This memo reports the distance to the site's neighbours and change in volume per atom of 12 bromine-doped crystals. All values were calculated with r2SCAN+D3(BJ) using the unnamed plane-wave code.

| crystal | crystal structure | defect | mean distance to neighbours (Å) | change in volume (%) |
|---|---|---|---|---|
| HgO | Pnma | Br-doped, cell of 32 atoms | 2.694 | 7.15 |
| LiNbO3 | R3c | Br-doped, cell of 40 atoms | 2.514 | 5.58 |
| GeS2 | P4_2/nmc | Br-doped, cell of 24 atoms | 2.567 | 3.25 |
| Zn2In2S5 | R3m | Br-doped, cell of 36 atoms | 2.419 | 2.42 |
| Ge | diamond | Br-doped, cell of 54 atoms | 2.767 | 2.07 |
| TaS2 | R-3m | Br-doped, cell of 24 atoms | 2.740 | 2.04 |
| ZrI2Cl2 | P2/c | Br-doped, cell of 30 atoms | 2.731 | 0.64 |
| Sn2SeS3 | R-3m | Br-doped, cell of 24 atoms | 2.871 | 0.43 |
| Pt4Te7S | P3m1 | Br-doped, cell of 36 atoms | 2.747 | 0.18 |
| HfTe2 | CdI2 type | Br-doped, cell of 27 atoms | 2.842 | −0.55 |
| As2S3 | P2_1/c | Br-doped, cell of 40 atoms | 2.780 | −0.55 |
| BiI | P-1 | Br-doped, cell of 32 atoms | 2.943 | −0.78 |

A tendency is apparent: where the change in volume per atom is larger, the distance to the site's neighbours is usually smaller. This does not hold for Br-doped HgO and Br-doped Zn2In2S5. The change in volume per atom is 7.15 % for Br-doped HgO and 2.42 % for Br-doped Zn2In2S5, whereas the distance to the site's neighbours is 2.694 Å for Br-doped HgO and 2.419 Å for Br-doped Zn2In2S5, so that the distance to the site's neighbours of Br-doped HgO is larger.